Crystals of two elements: maximum atomic spin moment and volume per atom

This table holds calculated values for 8 crystals of two elements. It gives their maximum atomic spin moment and volume per atom. PBEsol in Quantum ESPRESSO 7.5 was used. The mean atomic mass is not a calculated result. It follows from the formula.

| crystal | max. spin moment of an atom (μB) | mean atomic mass (u) | volume per atom (Å³) |
|---|---|---|---|
| MnBi (NiAs type) | 3.49 | 132 | 21.944 |
| TiAu (CsCl type) | 0.51 | 122 | 16.684 |
| FePd3 (R-3m) | 3.04 | 94 | 13.983 |
| CoSi2 (P4/mmm) | 0.08 | 38 | 12.293 |
| MnCo (CsCl type) | 2.63 | 57 | 11.077 |
| Mn2Co (Fmmm) | 1.64 | 56 | 10.585 |
| FeCo7 (P4/mmm) | 2.58 | 59 | 10.537 |
| FeN (I4/mmm) | 2.00 | 35 | 8.087 |

The volume per atom is largest for MnBi (21.944 Å³) and smallest for FeN (8.087 Å³). The mean atomic mass and the volume per atom tend to rise together. A higher mean atomic mass mostly goes with a larger volume per atom. FeCo7 is an exception. Its mean atomic mass is higher than that of CoSi2 (59 u against 38 u). But its volume per atom is smaller: 10.537 Å³ against 12.293 Å³. Split the table into the 4 crystals that contain cobalt and the rest. The mean volume per atom is 11.123 Å³ for the first group and 15.175 Å³ for the second.